The table below lists the band gaps of 6 crystals of two elements, calculated with rev-vdW-DF2 in VASP 6.6.1. The crystal structures were relaxed beforehand with a different method, PBE+D3(BJ). Unlike the other columns, the mean atomic mass was not calculated but taken from the formula.

| crystal | structure | band gap (eV) | mean atomic mass (u) |
|---|---|---|---|
| BiCl3 | P-3 | 3.20 | 78.8 |
| BiBr3 | P-3 | 2.71 | 112.2 |
| BiI3 | P-3 | 2.32 | 147.4 |
| GaSe | P6_3mc | 0.71 | 74.3 |
| MoSe2 | P6_3/mmc | 0.69 | 84.6 |
| Sb2Se3 | R-3m | 0.00 | 96.1 |

In this table, the band gap and the mean atomic mass are not related in any clear way. If you separate the 3 crystals that contain selenium from the others, the mean band gap comes to 0.47 eV for them and 2.74 eV for the rest.